### Crystals of space group I4_1/a: bulk modulus, Poisson's ratio and minimum direct gap

The following table holds calculated values. It gives the bulk modulus, Poisson's ratio and minimum direct gap for 10 crystals of space group I4_1/a. The calculations used PBEsol in the unnamed code.

| crystal | bulk modulus (GPa) | Poisson's ratio | minimum direct gap (eV) |
|---|---|---|---|
| Li4PH | 30.57 | 0.30 | 1.6 |
| BaWO4 | 62.91 | 0.32 | 4.7 |
| CaWO4 | 81.60 | 0.32 | 4.1 |
| Li4AsH | 28.73 | 0.33 | 1.4 |
| NbO2 | 230.64 | 0.34 | 0.5 |
| ZrHfO4 | 195.36 | 0.34 | 4.3 |
| WPbO4 | 74.57 | 0.35 | 3.3 |
| WPbS4 | 41.00 | 0.37 | 0.9 |
| WPbSe4 | 35.98 | 0.39 | 0.5 |
| MgMoO4 | 102.28 | 0.43 | 2.4 |

Sorting these crystals by minimum direct gap gives no clear pattern in the bulk modulus. No crystal in the table has a bulk modulus above that of NbO2, which is 230.64 GPa. None has a bulk modulus below that of Li4AsH, which is 28.73 GPa.